I ran LDA calculations in SIESTA for 12 crystals of space group P-3m1, and the table below gives the density and volume per atom that came out of them.

```
crystal	density (g/cm³)	volume per atom (Å³)
Ge2Sb2Te5	6.56	28.86
Ca2MgSe3	4.13	22.87
Y3AgIr2	10.70	19.63
Sc2Ge2S5	3.72	19.62
HfTiS4	5.16	19.02
Si3H	2.04	17.39
LiCd2Ag3	9.28	16.57
ScInCu2O4	5.73	12.71
CaLi2SnO4	3.91	12.57
HfMoC2	10.82	11.45
Sc2InN3	5.98	11.41
Ti2CN	5.32	9.50
```

As far as this table goes, the volume per atom shows no clear dependence on the density. Density here is just the mean atomic mass over the volume per atom. In units of u and Å³, the quotient times 1.6605 gives g/cm³. The volume per atom ranges from 9.50 Å³ for Ti2CN up to 28.86 Å³ for Ge2Sb2Te5.